# Effective electron mass and density of crystals of space group Pm that contain nitrogen

Using the unnamed code, I obtained the effective electron mass and density of 13 crystals of space group Pm that contain nitrogen at the r2SCAN level. These calculated values are listed in the table.

| crystal | electron mass (mₑ) | density (g/cm³) |
|---|---|---|
| SiGe3Sn2N8 | 0.244 | 5.3 |
| SiSn5N8 | 0.173 | 5.7 |
| YScAlGaN4 | 0.318 | 4.5 |
| Ge3Sn3N8 | 0.174 | 5.6 |
| YSc4InN6 | 0.314 | 5.3 |
| Sc4GaInN6 | 0.467 | 5.5 |
| YMgGaSnN4 | 0.194 | 5.2 |
| Y2ScIn3N6 | 0.305 | 5.9 |
| Y3AlN4 | 0.356 | 4.6 |
| Y2Sc3InN6 | 0.505 | 4.8 |
| Cu2SeC2SN2 | 1.725 | 3.3 |
| ZrSi4GeN8 | 0.924 | 3.9 |
| Al2GaBN4 | 0.325 | 4.2 |

At 5.9 g/cm³, the density of Y2ScIn3N6 is the highest in the table. The lowest density, 3.3 g/cm³, belongs to Cu2SeC2SN2. As a rule, though not without exception, a crystal with a larger effective electron mass has a lower density here. An exception is Sc4GaInN6: its effective electron mass of 0.467 mₑ is larger than that of YScAlGaN4 (0.318 mₑ), but its density is higher, 5.5 g/cm³ compared with 4.5 g/cm³. Splitting the table, the 4 crystals that contain tin average 5.5 g/cm³ in density, while the others average 4.7 g/cm³.